## Computed band gaps across crystals that contain oxygen

We ran PBEsol+D3 calculations in GPAW 26.7.0 for 18 crystals that contain oxygen, and the table shows the resulting band gaps. The geometries going into these calculations come from a prior relaxation with PBEsol. No calculation was needed for the mean atomic mass, because it is set by the formula of each crystal.

```
crystal     structure  mean atomic mass (u)  band gap (eV)
LiNO3            R-3c                 13.79           3.01
NaLiN2O6          R-3                 15.39           2.96
MgAl2O4        spinel                 20.32           5.22
Be4TeO7         F-43m                 22.97           1.39
Al3GaO6            R3                 24.67           4.78
Al3GaO6           R-3                 24.67           4.82
ZnAl2O4        spinel                 26.19           3.92
RbCuH2O2           C2                 30.50           2.28
MgZn3O4          P3m1                 35.56           1.11
Ge2SnO6            C2                 40.00           2.60
GaCuO2            R3m                 41.32           0.00
GeSnO4          I-4m2                 42.56           1.04
SnO2           P3_221                 50.24           1.72
BaSr2Sn3O9     P4/mmm                 54.18           1.14
Sb2O3            Pccn                 58.30           1.98
InCuO            Cmme                 64.79           0.00
InAgO            Cmme                 79.56           0.00
InHgO            Cmme                110.47           0.00
```

- Crystals with a higher mean atomic mass tend to have a smaller band gap, though not in every case.
- An example that goes the other way: the mean atomic mass of Ge2SnO6 (40.00 u) is higher than that of Be4TeO7 (22.97 u), and still Ge2SnO6 has a larger band gap, 2.60 eV compared with 1.39 eV.
- Averaged over the 4 crystals that contain aluminium, the band gap is 4.69 eV. For the remaining crystals it is 1.37 eV.

Band gaps calculated with PBEsol+D3 are usually smaller than measured ones.